For 8 crystals that contain cadmium, the formation energy, bulk modulus and transverse speed of sound were calculated with PET-OMAD-S, using UPET. The results are given in the following table.

\begin{tabular}{lrrr}
\hline
crystal & formation energy (eV/atom) & bulk modulus (GPa) & transverse speed of sound (km/s) \\
\hline
CdGeP2 (I-42d) & -0.10 & 72 & 2.68 \\
Zn4CdS5 (R3m) & -0.77 & 71 & 2.57 \\
CdZnS2 (R3m) & -0.70 & 66 & 2.28 \\
MgZnCdS3 (P3m1) & -0.94 & 62 & 2.33 \\
MgCd2S3 (Imm2) & -0.90 & 58 & 2.04 \\
Cd2SeS (Cm) & -0.59 & 55 & 1.71 \\
Cd3SnTe4 (Imma) & -0.28 & 49 & 1.77 \\
MgCdHgTe3 (Imm2) & -0.44 & 37 & 1.32 \\
\hline
\end{tabular}

- The highest transverse speed of sound in the table was found for CdGeP2 (2.68 km/s), the lowest for MgCdHgTe3 (1.32 km/s).
- On the whole, the bulk modulus increased with the transverse speed of sound, so that crystals with a higher transverse speed of sound mostly had a higher bulk modulus.
- An exception to this tendency was MgZnCdS3: its transverse speed of sound was higher than that of CdZnS2 (2.33 km/s against 2.28 km/s), yet its bulk modulus was lower (62 GPa against 66 GPa).